Below are lattice parameter a and Young's modulus of 8 crystals with the Heusler structure, calculated with PBEsol using SIESTA.

```
crystal   a (Å)  Young's modulus (GPa)
Mg2CdAu  6.6805                  75.19
Mg2CdAg  6.7252                  74.09
Li2CdPb  6.7431                  56.59
AlOs2Mo  6.1076                 321.24
KGa2In   7.2476                  26.51
Li2TlPb  6.9456                  38.39
VGaFe2   5.6659                 331.78
Li2InPb  6.8677                  46.76
```

Ranking the crystals by Young's modulus gives precisely their ranking by lattice parameter a, reversed. KGa2In and VGaFe2 mark the two ends of the range in lattice parameter a, with 7.2476 Å and 5.6659 Å.